### Crystals of three elements: densities of states near the Fermi level

For 8 crystals of three elements, the table gives the densities of states near the Fermi level obtained from r2SCAN calculations in GPAW 26.7.0. The crystal structures had been relaxed with PBE before these calculations. The column of mean atomic mass needs no calculation, since it follows from the formula.

```
crystal,structure,DOS within 0.2 eV of the Fermi level (states/eV per atom),mean atomic mass (u)
TaVO4,Cmmm,0.38,49.31
NbRuB,P-62m,0.62,68.26
Ta2WGe6,C222,0.27,109.06
LaFe2P2,I4/mmm,0.69,62.51
Ti3VSi4,Pmmm,0.58,38.36
CoAuSi2,Pmn2_1,0.35,78.02
AlCu2Pt,R-3m,0.27,87.29
NiPtSi2,Pmc2_1,0.23,77.49
```

- Where the mean atomic mass is higher, the density of states near the Fermi level is usually lower.
- The tendency does not hold for NbRuB and TaVO4. Of the two, NbRuB has the higher mean atomic mass (68.26 u against 49.31 u), while its density of states near the Fermi level is higher: 0.62 states/eV per atom against 0.38 states/eV per atom.
- At 0.69 states/eV per atom, the density of states near the Fermi level of LaFe2P2 is the highest in the set. That of NiPtSi2, 0.23 states/eV per atom, is the lowest.